The table holds volume per atom and band gap for 8 crystals that contain lithium. The values come from MS-PBEl calculations run in VASP.

| crystal | structure | volume per atom (Å³) | band gap (eV) |
|---|---|---|---|
| LiAlO2 | R3m | 10.379 | 2.5 |
| LiGaSe2 | I-42d | 24.058 | 2.5 |
| LiYO2 | P6_3/mmc | 15.226 | 3.8 |
| Li3AlGa2O6 | P-31m | 8.954 | 4.8 |
| BaCaLi2Bi2 | P-3m1 | 29.937 | 0.3 |
| BaSrLi2Bi2 | P-3m1 | 31.933 | 0.7 |
| Li3Al2GaO6 | Cm | 10.530 | 1.8 |
| Sr2LiAuO4 | P4/mmm | 14.351 | 1.7 |

Band gap ranges from 0.3 eV for BaCaLi2Bi2 to 4.8 eV for Li3AlGa2O6. The tendency is clear but not strict: a larger band gap usually means a smaller volume per atom. LiGaSe2 goes against this: its band gap is larger than that of Sr2LiAuO4 (2.5 eV against 1.7 eV), yet its volume per atom is larger (24.058 Å³ against 14.351 Å³). One more exception: for LiYO2 the band gap is larger than for Li3Al2GaO6, 3.8 eV compared with 1.8 eV, but the volume per atom is larger, 15.226 Å³ compared with 10.530 Å³. The mean band gap is 2.9 eV among the 5 crystals that contain oxygen and 1.2 eV among the rest. Whether each of these crystals can be made is not shown by such calculations. Some of them exist only on paper.